**Summary of density and mean nearest-neighbour distance across crystals that contain phosphorus**

Calculated density and mean nearest-neighbour distance for 12 crystals that contain phosphorus are tabulated here. Method: r2SCAN, program: the unnamed code. Only the mean atomic mass is not computed here. It is derived from the formula.

| crystal | structure | density (g/cm³) | mean atomic mass (u) | mean nearest-neighbour distance (Å) |
|---|---|---|---|---|
| CaPt2P2 | I4/mmm | 9.7 | 98.44 | 2.50 |
| PtPb3P2 | P1 | 9.5 | 146.44 | 2.54 |
| Mo3As2P | P-62c | 8.3 | 78.11 | 2.51 |
| B4Sb3P | P-43m | 5.6 | 54.94 | 2.12 |
| In6SbAs3P2 | P31m | 5.3 | 91.45 | 2.61 |
| GaInSbP | P222_1 | 5.2 | 84.32 | 2.53 |
| Cu3PSe2S2 | C2 | 4.9 | 55.46 | 2.21 |
| AlIn4As3P2 | I-4m2 | 4.9 | 77.30 | 2.55 |
| Cu2SiP2 | Pmmm | 4.8 | 43.42 | 2.35 |
| Al2GaSbAsP | P1 | 4.1 | 58.56 | 2.43 |
| AlGaPN | Pm | 3.8 | 35.42 | 2.04 |
| Al3Sb2P | Imm2 | 3.8 | 59.24 | 2.48 |

The mean nearest-neighbour distance is largest for In6SbAs3P2 and smallest for AlGaPN, at 2.61 Å and 2.04 Å. Where the mean nearest-neighbour distance is larger, the mean atomic mass is higher in most cases. The comparison between AlIn4As3P2 and CaPt2P2 breaks the pattern. The mean nearest-neighbour distance is 2.55 Å for AlIn4As3P2 and 2.50 Å for CaPt2P2, but the mean atomic mass of AlIn4As3P2, 77.30 u, is lower than the 98.44 u found for CaPt2P2. With almost equal mean nearest-neighbour distance, 2.54 Å for PtPb3P2 and 2.55 Å for AlIn4As3P2, the two still differ clearly in mean atomic mass, at 146.44 u and 77.30 u.